Crystals that contain lead: minimum direct gap and effective electron mass

Listed below are 16 crystals that contain lead together with their minimum direct gap and effective electron mass. All values were obtained from r2SCAN calculations performed in the unnamed code. Structural relaxation was carried out separately, with PBEsol, before the properties were computed.

| crystal | structure | minimum direct gap (eV) | electron mass (mₑ) |
|---|---|---|---|
| In2Pb3O5F2 | I4/mmm | 2.55 | 0.502 |
| Ba2TiPbO6 | Fm-3m | 2.08 | 0.371 |
| Ba3SrZr2Pb2O12 | I4mm | 1.05 | 0.235 |
| RbTlPb2I6 | P4/mmm | 1.69 | 0.180 |
| Ba2PbAs2 | Cmc2_1 | 0.80 | 0.371 |
| SiGe2PbO8 | Cmm2 | 1.40 | 0.219 |
| Ba2ZrPbO6 | I4/m | 2.70 | 0.376 |
| Pb3TeSeS | P3m1 | 0.71 | 0.149 |
| Hf2Pb3S7 | I4/mmm | 1.55 | 0.295 |
| Pb2ClF3 | R3m | 4.47 | 0.849 |
| ZnPb6S7 | R-3m | 0.58 | 0.265 |
| Ba2SnPbO6 | I4/m | 0.84 | 0.292 |
| Cu4PbP10 | R3m | 1.06 | 0.208 |
| Ba2HfPbO6 | I4/m | 2.78 | 0.394 |
| CdPb3Te4 | R-3m | 1.05 | 0.140 |
| Tl2Pb3O5F2 | I4/mmm | 1.75 | 0.323 |

In general, a larger minimum direct gap is accompanied by a larger effective electron mass, with some exceptions. The tendency does not hold for RbTlPb2I6 and Ba2PbAs2. Although the minimum direct gap of RbTlPb2I6 is larger (1.69 eV compared with 0.80 eV), its effective electron mass, 0.180 mₑ, is smaller than that of Ba2PbAs2, 0.371 mₑ. The effective electron mass ranges from 0.140 mₑ for CdPb3Te4 to 0.849 mₑ for Pb2ClF3. For the 3 crystals that contain fluorine, the effective electron mass averages 0.558 mₑ. The other crystals average 0.269 mₑ.